Calculated values of the density and mean nearest-neighbour distance are reported for 15 crystals of space group R3m that contain phosphorus. Quantum ESPRESSO was used throughout, with PBE as the method.

\begin{tabular}{lrr}
\hline
crystal & density (g/cm³) & mean nearest-neighbour distance (Å) \\
\hline
Al2PN & 2.68 & 2.060 \\
AlGa2B2P5 & 3.33 & 2.148 \\
GaAlP2 & 3.16 & 2.381 \\
Al2Ga3P5 & 3.32 & 2.383 \\
Ga7SbAs2P4 & 4.58 & 2.421 \\
Al4As3P & 3.31 & 2.442 \\
Al5Sb2P3 & 3.22 & 2.443 \\
Ga4As3P & 4.82 & 2.448 \\
Ga2BiP & 5.87 & 2.491 \\
MgSnP2 & 3.32 & 2.508 \\
Al2In2As3P & 4.37 & 2.511 \\
GaTlAsP & 6.04 & 2.526 \\
MgGeBiP & 5.31 & 2.611 \\
In4As3P & 5.14 & 2.643 \\
In5SbAs2P2 & 5.08 & 2.644 \\
\hline
\end{tabular}

A higher density is generally accompanied by a larger mean nearest-neighbour distance, although the trend is not strict. A deviation is observed for AlGa2B2P5 compared with Al5Sb2P3. Its density is higher (3.33 g/cm³ against 3.22 g/cm³), but its mean nearest-neighbour distance (2.148 Å) is smaller than that of Al5Sb2P3 (2.443 Å). The mean density amounts to 3.34 g/cm³ for the 7 crystals that contain aluminium and to 5.02 g/cm³ for the others.